We collect here the mean nearest-neighbour distance and surface energy of 16 films with (111) faces. MEAM calculations in LAMMPS provide every value.

| crystal | crystal structure | film | mean nearest-neighbour distance (Å) | surface energy (J/m²) |
|---|---|---|---|---|
| Co(111) | Fd-3m | 5.6 Å | 2.3393 | 1.9 |
| NiCu2(111) | fluorite | 15.9 Å | 2.3428 | 0.9 |
| Ti2Ni(111) | antifluorite | 13.5 Å | 2.4247 | 2.4 |
| V(111) | bcc | 7.7 Å | 2.4722 | 2.7 |
| Ni(111) | fcc | 12.2 Å | 2.4741 | 1.6 |
| Ni3Pt(111) | Cu3Au type | 4.2 Å | 2.5041 | 1.6 |
| VPt3(111) | Cu3Au type | 11.3 Å | 2.6795 | 2.0 |
| Rh(111) | fcc | 8.9 Å | 2.6870 | 2.6 |
| FePd3(111) | Cu3Au type | 8.8 Å | 2.6942 | 1.8 |
| Mo(111) | bcc | 4.5 Å | 2.6953 | 3.1 |
| AlPt3(111) | Cu3Au type | 4.5 Å | 2.7135 | 1.8 |
| Ir(111) | fcc | 6.7 Å | 2.7153 | 2.8 |
| Pd(111) | fcc | 6.7 Å | 2.7376 | 1.4 |
| TiPt3(111) | Cu3Au type | 4.5 Å | 2.7632 | 2.2 |
| Al(111) | fcc | 11.7 Å | 2.8600 | 0.6 |
| Ti(111) | fcc | 19.0 Å | 2.9219 | 2.0 |

The surface energy ranges from 0.6 J/m² for Al(111) to 3.1 J/m² for Mo(111). We find no clear connection between the mean nearest-neighbour distance and the surface energy among these crystals.